### Computed density, formation energy and mean nearest-neighbour distance of crystals that contain carbon

The density, formation energy and mean nearest-neighbour distance shown here for 17 crystals that contain carbon were obtained by calculation, with PET-MAD-S 1.6 as the method and UPET as the program.

```
crystal,structure,density (g/cm³),formation energy (eV/atom),mean nearest-neighbour distance (Å)
SiC7,P3m1,3.4,0.34,1.57
SrTaNb2C6,Cm,7.0,-0.05,1.72
W2Si3C5,I-4m2,7.5,0.10,1.92
WSiC2,P-4m2,8.4,0.36,1.93
ZrHfSi2C4,Cm,6.1,-0.19,1.95
NbW2CN2,Pm,12.3,-0.44,2.04
Mo3C2,P6_3/mmc,8.5,0.13,2.10
Ta2W2CN,P2/m,16.2,-0.46,2.14
NbMoCN,R3m,8.2,-0.57,2.16
WMoC2,R-3m,12.1,0.17,2.18
HfTa3WC5,Imm2,14.4,-0.63,2.21
TaNb2CN2,P3m1,10.1,-1.08,2.23
Zr2Hf2NbC3N2,Imm2,9.5,-1.39,2.28
Hf3C2N,C2/m,13.0,-1.46,2.29
HfWSiC,R3m,11.9,-0.38,2.29
Lu3AlC,Pm-3m,9.1,-0.59,2.54
Sr2Y2P2C,P-6m2,3.7,-0.71,2.76
```

On the whole, crystals with a higher formation energy have a smaller mean nearest-neighbour distance, though there are exceptions. One exception is WMoC2 compared with ZrHfSi2C4. Although the formation energy of WMoC2 is higher, at 0.17 eV/atom against −0.19 eV/atom, its mean nearest-neighbour distance of 2.18 Å is larger than the 1.95 Å of ZrHfSi2C4. No crystal in the table exceeds Sr2Y2P2C in mean nearest-neighbour distance, which reaches 2.76 Å there, and none falls below SiC7, at 1.57 Å.